Mean nearest-neighbour distance, effective hole mass and elastic constant C11 of crystals that contain yttrium

Table of mean nearest-neighbour distance, effective hole mass and elastic constant C11, calculated with PBE in VASP, covering 12 crystals that contain yttrium.

```
crystal    structure  mean nearest-neighbour distance (Å)  hole mass (mₑ)  C11 (GPa)
LaYS3           P3m1                                 2.79             0.4      92.91
YGa2N3         P-3m1                                 2.23             0.7     321.92
Y2ScAlN4        R-3m                                 2.28             0.4     324.61
Y2Sc2InN5     I4/mmm                                 2.28             0.4     337.01
YInN2         P4/nmm                                 2.31             0.7     279.30
Y2MgS4         P-6m2                                 2.53             1.9      59.82
YSc2InN4        P4mm                                 2.25             0.4     345.29
YGaP2           P3m1                                 2.48             1.6      76.92
YAlP2           P3m1                                 2.47             1.3      84.43
YAl2N3         P-3m1                                 2.15             0.4     372.70
YScGaN3         P3m1                                 2.26             0.6     323.54
LuYV2O8        I-4m2                                 1.82             4.2     236.29
```

Range of elastic constant C11: from 59.82 GPa for Y2MgS4 up to 372.70 GPa for YAl2N3. In crystals whose effective hole mass is larger, the elastic constant C11 is mostly lower.

The trend fails for YGa2N3 and LaYS3. Although the effective hole mass of YGa2N3 is larger (0.7 mₑ, against 0.4 mₑ), its elastic constant C11 is higher, at 321.92 GPa against 92.91 GPa. The same happens with LuYV2O8 against YGaP2. LuYV2O8 shows the larger effective hole mass, 4.2 mₑ to 1.6 mₑ, while its elastic constant C11 of 236.29 GPa is higher than the 76.92 GPa of YGaP2. Taking only the 7 crystals that contain nitrogen gives a mean elastic constant C11 of 329.20 GPa. All other entries give 110.07 GPa.